Results for crystals of four elements: minimum direct gaps

Using VASP 6.6.1, the minimum direct gaps of 10 crystals of four elements were calculated with LDA. The results are tabulated below. The geometries used here were obtained from an earlier relaxation with r2SCAN. The mean atomic mass is derived from the chemical formula rather than from the calculations.

```
crystal                minimum direct gap (eV)  mean atomic mass (u)
Cs2NaLaCl6 (P4/mmm)                        3.7                 64.04
Na2La2Si3O10 (I4/mmm)                      3.5                 33.41
YAl2InO6 (Cm)                              2.7                 35.37
Ba2TaBiO6 (C2/m)                           2.4                 76.06
Ba2HfTiO6 (P4/mmm)                         1.9                 59.70
Na4ZnCdS4 (I222)                           1.8                 39.80
TaNbAg2O6 (R-3)                            1.5                 58.56
Al5GaSb2P4 (Cm)                            0.6                 47.67
AlIn3As2P2 (R3m)                           0.3                 72.90
Ba2SiGeO6 (Fm-3m)                          0.2                 47.14
```

No clear relation between the minimum direct gap and the mean atomic mass is seen in this table. A mean minimum direct gap of 3.0 eV is found for the 3 crystals that contain sodium. For the others, the mean is 1.4 eV. The largest minimum direct gap in the table is found for Cs2NaLaCl6 (3.7 eV), the smallest for Ba2SiGeO6 (0.2 eV).